Numerical results for crystals of space group Pm: effective hole mass and minimum direct gap

Calculations with PBE in CP2K 2026.2 gave the effective hole mass and minimum direct gap of 8 crystals of space group Pm, which the table reports. All calculations start from structures relaxed earlier with PBE+D3(BJ).

\begin{tabular}{lrr}
\hline
crystal & hole mass (mₑ) & minimum direct gap (eV) \\
\hline
Mo2TeSeS2 & 1.0 & 1.069 \\
W3MoTe2Se6 & 1.0 & 0.954 \\
WMo3S8 & 0.7 & 1.212 \\
ZrPtSe2S2 & 0.6 & 0.647 \\
Sn4Se3S5 & 0.6 & 0.886 \\
Hf4SeS7 & 0.3 & 0.837 \\
Zr4SeS7 & 0.3 & 0.691 \\
ScSb3Te4Se2 & 0.1 & 0.567 \\
\hline
\end{tabular}

As a tendency, the crystals with the larger minimum direct gaps also have the larger effective hole masses. The tendency does not hold for Hf4SeS7 compared with ZrPtSe2S2. Although the minimum direct gap of Hf4SeS7 is larger, at 0.837 eV against 0.647 eV, its effective hole mass of 0.3 mₑ is smaller than the 0.6 mₑ of ZrPtSe2S2.